We calculated the maximum zone-centre phonon frequency without LO shift, product of resistivity and mean free path and minimum optical phonon frequency for 13 crystals of space group P4/mmm, using PBE in VASP, and collected the results in the table that follows.

```
crystal  max. phonon at Γ, no LO shift (cm⁻¹)  resistivity × mean free path (×10⁻¹⁶ Ω m²)  min. optical phonon at Γ (cm⁻¹)
HfTiC2                                  636.0                                      25.473                            217.5
Al2Ir                                   367.6                                      11.841                            185.9
Al2CuRh                                 353.0                                      11.460                            125.4
ZnPt                                    190.4                                      10.782                            147.4
ZnNi                                    248.9                                       9.982                            207.0
TiNbRu2                                 288.9                                       9.790                            135.0
In3Ag                                   109.7                                       9.751                             16.8
TiNbC2                                  594.3                                       9.635                            255.9
TiVC2                                   671.7                                       9.550                            278.2
TaAlCo2                                 334.8                                       8.572                            138.8
CoPt                                    207.3                                       6.245                            150.2
Nb2CN                                   533.2                                       5.856                            154.2
NiRu                                    228.1                                       4.460                            175.4
```

As far as this table goes, the maximum zone-centre phonon frequency without LO shift and the product of resistivity and mean free path have no clear connection. If you run down the column, HfTiC2 has the largest product of resistivity and mean free path at 25.473 ×10⁻¹⁶ Ω m², and NiRu has the smallest at 4.460 ×10⁻¹⁶ Ω m².